This table covers 16 point defects in crystals that contain silicon. It shows maximum shift of a host atom, outward shift of the neighbours and defect formation energy. These were computed with PET-OMat-S, using UPET.

| crystal | crystal structure | defect | max. shift of a host atom (Å) | mean outward shift of neighbours (Å) | defect formation energy (eV) |
|---|---|---|---|---|---|
| Si7Ge5 | R3 | Si vacancy (next to 1 Ge and 3 Si), cell of 23 atoms | 0.24 | -0.213 | 3.3 |
| Si7Ge | R3m | Si vacancy (site 6 of 7), cell of 31 atoms | 0.39 | -0.098 | 3.4 |
| TiNiSi2 | P4/mmm | Si-on-Ni antisite, cell of 32 atoms | 0.20 | 0.047 | 1.1 |
| Ta3NbSi4C8 | I-4m2 | Ta vacancy (site 2 of 2), cell of 31 atoms | 0.19 | 0.194 | 2.8 |
| Si7Sn | Amm2 | Si-on-Sn antisite, cell of 32 atoms | 0.18 | -0.170 | -0.8 |
| W2Mo2Si5Ge3 | Pm | Si-on-W antisite (next to 4 Ge and 6 Si), cell of 24 atoms | 0.15 | 0.041 | 3.8 |
| Si3Ge2 | R3m | Si-on-Ge antisite (site 1 of 4), cell of 40 atoms | 0.04 | -0.035 | -0.1 |
| Hf3Si3P8 | C2 | Hf-on-Si antisite (6-fold site), cell of 28 atoms | 0.46 | 0.125 | -2.1 |
| Si2Sn3 | Cm | Sn vacancy (site 1 of 6), cell of 29 atoms | 2.58 | -0.684 | 2.4 |
| Si4GeC | P3m1 | Si-on-C antisite, cell of 24 atoms | 0.33 | 0.262 | -1.5 |
| Hf3Ti4TaSi8 | Pm | Ti vacancy (site 3 of 4), cell of 31 atoms | 0.08 | -0.032 | 3.2 |
| Si3Ge3N8 | P3 | N vacancy (site 3 of 8), cell of 27 atoms | 0.10 | 0.005 | 4.8 |
| Ti8Si7Ge | C2/m | Ti vacancy (site 1 of 3), cell of 31 atoms | 0.37 | -0.057 | 1.6 |
| Si5SnC6 | P3m1 | Sn vacancy, cell of 47 atoms | 0.22 | -0.032 | 3.6 |
| PtIrSi2 | Pmc2_1 | Ir vacancy, cell of 31 atoms | 0.13 | -0.051 | 2.2 |
| OsSi | P2_13 | Si vacancy, cell of 31 atoms | 0.12 | 0.015 | 2.4 |

There is no clear link between maximum shift of a host atom and defect formation energy in these data. The defect formation energy ranges from -2.1 eV for the Hf-on-Si antisite in Hf3Si3P8 to 4.8 eV for the N vacancy in Si3Ge3N8.

Defect energies are given for neutral defects, with atoms taken from or added to the pure elements.